## Computed ionisation energy, band gap and electron affinity across sheets that contain selenium

This brief covers 6 sheets that contain selenium. Their ionisation energy, band gap and electron affinity were calculated with r2SCAN, run in GPAW 26.7.0. Structures come from an earlier relaxation with PBE+D3(BJ).

| crystal | form | ionisation energy (eV) | band gap (eV) | electron affinity (eV) |
|---|---|---|---|---|
| PtSe2 | parallel, Se over a deeper Se | 5.043 | 0.4 | 4.7 |
| MoSe2 | turned 180°, Se over a hollow | 5.277 | 1.3 | 4.0 |
| GaSe | turned 180°, Se over a hollow | 5.711 | 2.0 | 3.8 |
| HfSe2 | turned 180°, Se over Se | 5.792 | 0.7 | 5.1 |
| InSe | parallel, Se over a hollow | 5.912 | 1.4 | 4.5 |
| SnSe2 | turned 180°, Se over Se | 6.264 | 0.9 | 5.4 |

GaSe has the largest band gap (2.0 eV), while PtSe2 has the smallest band gap (0.4 eV). On the whole, the electron affinity falls as the band gap rises. For SnSe2 and PtSe2 the order is different: SnSe2 has the larger band gap (0.9 eV versus 0.4 eV), while its electron affinity (5.4 eV) is larger than that of PtSe2 (4.7 eV).